Crystals that contain arsenic compared by net spin moment per atom, mean nearest-neighbour distance and density

For 8 crystals that contain arsenic we tabulate the net spin moment per atom, mean nearest-neighbour distance and density. These are computed results, obtained with PBEsol using VASP 6.6.1. Bear in mind that the mean atomic mass is a property of the formula alone and not an output of the calculations. Whether all of these crystals can be made is not something these calculations reveal, and some exist only on paper.

| crystal | net moment per atom (μB) | mean nearest-neighbour distance (Å) | mean atomic mass (u) | density (g/cm³) |
|---|---|---|---|---|
| CsMnAs (P4/nmm) | 0.00 | 2.8119 | 88 | 4.18 |
| LaFeAs2O6 (R3m) | 0.50 | 1.8784 | 44 | 4.39 |
| Co2As2O7 (C2/m) | 0.55 | 1.7906 | 35 | 4.92 |
| CoNiAs2O6 (P4mm) | 0.13 | 1.8904 | 36 | 5.73 |
| Fe2BiAsO6 (R3) | 0.60 | 1.9161 | 49 | 6.98 |
| V2In3As3 (R32) | 0.53 | 2.6395 | 84 | 7.26 |
| Mn3As2 (C2/m) | 1.13 | 2.4155 | 63 | 7.83 |
| KEuPt2As2 (P-3m1) | 1.07 | 2.7263 | 122 | 8.57 |

There is a tendency, rather than a strict rule, for a larger net spin moment per atom to accompany a higher density. One case running against this is LaFeAs2O6, whose net spin moment per atom (0.50 μB) exceeds that of CoNiAs2O6 (0.13 μB) while its density (4.39 g/cm³) is lower than that of CoNiAs2O6 (5.73 g/cm³). The density ranges from 4.18 g/cm³ for CsMnAs up to 8.57 g/cm³ for KEuPt2As2.